### Table of gap between filled and empty levels and maximum atomic spin moment for antimony-doped crystals

This table gives the gap between filled and empty levels and maximum atomic spin moment of 9 antimony-doped crystals as calculated with PBE in SIESTA. Structural relaxation was not part of these runs. It had been done before, with PBEsol.

| crystal | crystal structure | defect | gap between filled and empty levels (eV) | max. spin moment of an atom (μB) |
|---|---|---|---|---|
| CrGeTe3 | – | Sb-doped, sheet, cell of 30 atoms | 0.131 | 2.966 |
| Mg3Al2O6 | R3m | Sb-doped, cell of 44 atoms | 0.000 | 0.404 |
| Hg3Te2Br2 | I2_13 | Sb-doped, cell of 28 atoms | 0.179 | 0.381 |
| CdTe | zinc blende | Sb-doped, cell of 32 atoms | 0.000 | 0.337 |
| Si3N4 | P31c | Sb-doped, cell of 28 atoms | 0.150 | 0.302 |
| LuScSi2O7 | C2 | Sb-doped, cell of 44 atoms | 0.331 | 0.276 |
| ScInSi2O7 | C2 | Sb-doped, cell of 33 atoms | 0.087 | 0.274 |
| GeSe2 | Fdd2 | Sb-doped, cell of 36 atoms | 0.109 | 0.270 |
| Na2GeO3 | Cmc2_1 | Sb-doped, cell of 36 atoms | 0.159 | 0.255 |

The maximum atomic spin moment and the gap between filled and empty levels show no clear relation in this table. Splitting the table into the 3 crystals that contain tellurium and the rest gives mean maximum atomic spin moment values of 1.228 μB and 0.297 μB.